Below you'll find band gaps for 10 crystals that contain indium. These are calculated values. I used GPAW 26.7.0 with PW91. Before these runs, the structures were relaxed with a different method, PBEsol. I didn't calculate the mean atomic mass. It's taken from the formula of each crystal. One caveat: some of these crystals exist only on paper. Whether all of them can be made is not shown by these calculations.

| crystal | band gap (eV) | mean atomic mass (u) |
|---|---|---|
| InAlN2 (Pmn2_1) | 1.120 | 42 |
| GaInP2 (Pmn2_1) | 1.045 | 62 |
| GaInSbN (Pmm2) | 0.000 | 80 |
| GaInCuO4 (R3m) | 0.000 | 45 |
| GaIn4Sb3P2 (Cm) | 0.000 | 96 |
| InSb (CsCl type) | 0.000 | 118 |
| In2CoCu (Heusler) | 0.000 | 88 |
| GaInP2 (Aem2) | 1.113 | 62 |
| VInGeC (R3m) | 0.333 | 63 |
| AlInP2 (Pmn2_1) | 1.564 | 51 |

The 3 crystals that contain antimony have a mean band gap of 0.000 eV. The others average 0.739 eV. There is a rough inverse trend. A larger band gap mostly comes with a lower mean atomic mass. It doesn't hold for every pair. VInGeC has a band gap of 0.333 eV and GaInCuO4 one of 0.000 eV. Still, the mean atomic mass of VInGeC (63 u) is higher than that of GaInCuO4 (45 u).